### Table of minimum direct gaps for crystals of space group R3

The table lists the minimum direct gaps of 13 crystals of space group R3, calculated with HSE06 in VASP. The geometries come from an earlier relaxation with PBE. Mean atomic masses are taken from the chemical formula rather than from the calculations.

```
crystal,minimum direct gap (eV),mean atomic mass (u)
Sc3AlO6,6.333,25.8
Sc3GaO6,6.191,30.1
YSc2AlO6,6.268,30.2
Li2ZrTeO6,4.758,32.9
Sc3InO6,5.426,34.6
Al3BiO6,4.024,38.6
Mg2HfGeO6,5.519,39.6
Li2NbBiO6,2.833,41.2
Ti2AgSbO6,3.893,42.1
AlIn3O6,3.193,46.7
LaGaIn2O6,3.511,53.4
ScAlBi2O6,4.190,58.6
AlGa6Sb7,0.709,92.7
```

Sc3AlO6 has the largest minimum direct gap in the table, at 6.333 eV, while AlGa6Sb7 has the smallest, at 0.709 eV. Where the mean atomic mass is higher, the minimum direct gap is usually smaller, although the relation is not strict. ScAlBi2O6 and Li2NbBiO6 run against this trend. The mean atomic mass of ScAlBi2O6 is higher (58.6 u versus 41.2 u), while its minimum direct gap is larger (4.190 eV versus 2.833 eV). The same departure is seen for Mg2HfGeO6 relative to Li2ZrTeO6, where Mg2HfGeO6 has the higher mean atomic mass (39.6 u against 32.9 u) and yet a minimum direct gap that is larger (5.519 eV versus 4.758 eV). Splitting the table, the 5 crystals that contain scandium give a mean minimum direct gap of 5.682 eV, while the others give 3.555 eV.